## Worked example: maximum atomic spin moment, work function and density of states near the Fermi level of films that contain nickel

This table gives calculated values of maximum atomic spin moment, work function and density of states near the Fermi level for 13 films that contain nickel. The calculations were done with r2SCAN in VASP. A separate method, PBEsol, was used to relax the crystal structures before these calculations were run.

```
crystal,crystal structure,film,max. spin moment of an atom (μB),work function (eV),DOS within 0.2 eV of the Fermi level (states/eV per atom)
NiPt(11-20),WC type,6.7 Å,1.00,4.84,0.67
CoNi(110),P4/mmm,6.9 Å,2.08,4.61,0.92
FeCoNi(100),I4mm,3.7 Å,3.04,4.12,0.81
Fe2CoNi(110),Pmmm,4.0 Å,3.06,4.89,0.74
FeNi3(100),Pmmn,4.0 Å,3.16,4.90,0.95
FeNi2Pt(110),Pmmm,8.4 Å,3.26,5.12,0.85
FeNi2Pd2Pt(100),C2,6.5 Å,3.37,5.05,0.87
MnFe2Ni3(110),Pmmm,8.1 Å,3.84,4.78,0.69
Mn2FeNi(110),P4/mmm,4.0 Å,3.88,4.11,0.62
MnFe3NiPt(110),P4mm,5.4 Å,3.94,4.66,0.71
MnNiSb(110),half-Heusler,10.3 Å,4.04,4.58,0.36
MnGaNi2(100),I4/mmm,5.6 Å,4.10,4.38,0.59
MnFeNiPd(110),P4mm,5.7 Å,4.18,4.45,0.58
```

Broadly speaking, where the density of states near the Fermi level is higher, the maximum atomic spin moment is smaller. Compared with NiPt(11-20), FeNi2Pd2Pt(100) has the higher density of states near the Fermi level (0.87 states/eV per atom against 0.67 states/eV per atom), yet its maximum atomic spin moment of 3.37 μB is larger than the 1.00 μB of NiPt(11-20). Of the crystals in the table, MnFeNiPd(110) has the largest maximum atomic spin moment, at 4.18 μB, and NiPt(11-20) has the smallest, at 1.00 μB. Averaged over the 6 crystals that contain manganese, the maximum atomic spin moment is 4.00 μB, compared with 2.71 μB for the remaining crystals.